Crystals that contain aluminium: volume per atom, effective hole mass, formation energy and effective electron mass

Below are the volume per atom, effective hole mass, formation energy and effective electron mass of 11 crystals that contain aluminium. The calculations used AM05 as implemented in SIESTA 5.4.2.

```json
[
  {"crystal": "Al2TeS2", "structure": "I4_1md", "volume per atom (Å³)": 25.2, "hole mass (mₑ)": 1.7, "formation energy (eV/atom)": -0.871, "electron mass (mₑ)": 0.428},
  {"crystal": "La2ScAlO6", "structure": "P-6m2", "volume per atom (Å³)": 14.3, "hole mass (mₑ)": 2.1, "formation energy (eV/atom)": -3.387, "electron mass (mₑ)": 1.019},
  {"crystal": "YAlN2", "structure": "P3m1", "volume per atom (Å³)": 14.1, "hole mass (mₑ)": 1.7, "formation energy (eV/atom)": -1.415, "electron mass (mₑ)": 0.309},
  {"crystal": "NaAl2AgTe4", "structure": "I-4", "volume per atom (Å³)": 32.5, "hole mass (mₑ)": 0.4, "formation energy (eV/atom)": -0.429, "electron mass (mₑ)": 0.158},
  {"crystal": "ScAlO3", "structure": "R-3c", "volume per atom (Å³)": 9.5, "hole mass (mₑ)": 0.9, "formation energy (eV/atom)": -3.335, "electron mass (mₑ)": 1.998},
  {"crystal": "YAlN2", "structure": "P4/mmm", "volume per atom (Å³)": 12.0, "hole mass (mₑ)": 0.2, "formation energy (eV/atom)": -1.243, "electron mass (mₑ)": 0.086},
  {"crystal": "ScAl2In3N6", "structure": "P31m", "volume per atom (Å³)": 13.6, "hole mass (mₑ)": 0.6, "formation energy (eV/atom)": -0.767, "electron mass (mₑ)": 0.197},
  {"crystal": "ScAlBi2O6", "structure": "P-6m2", "volume per atom (Å³)": 13.9, "hole mass (mₑ)": 1.4, "formation energy (eV/atom)": -2.182, "electron mass (mₑ)": 0.289},
  {"crystal": "Y2ScAlO6", "structure": "P-6m2", "volume per atom (Å³)": 12.6, "hole mass (mₑ)": 1.3, "formation energy (eV/atom)": -3.522, "electron mass (mₑ)": 0.897},
  {"crystal": "AlSb", "structure": "wurtzite", "volume per atom (Å³)": 29.7, "hole mass (mₑ)": 0.2, "formation energy (eV/atom)": -0.098, "electron mass (mₑ)": 0.153},
  {"crystal": "AlBN2", "structure": "P3m1", "volume per atom (Å³)": 8.2, "hole mass (mₑ)": 0.8, "formation energy (eV/atom)": -1.148, "electron mass (mₑ)": 0.494}
]
```

Crystals with a larger effective electron mass mostly have a lower formation energy. ScAl2In3N6 and YAlN2 (P4/mmm) run counter to this tendency. The effective electron mass of ScAl2In3N6 (0.197 mₑ) exceeds that of YAlN2 (P4/mmm) (0.086 mₑ), whereas the formation energy of ScAl2In3N6 (-0.767 eV/atom) is higher than that of YAlN2 (P4/mmm) (-1.243 eV/atom). For the 4 entries that contain oxygen, the mean formation energy comes to -3.107 eV/atom. The other entries average -0.853 eV/atom. AlSb has the highest formation energy in the table, -0.098 eV/atom, and Y2ScAlO6 has the lowest formation energy, -3.522 eV/atom.

Not all of these crystals are necessarily possible to make, and calculations of this kind cannot decide this. Some exist only on paper.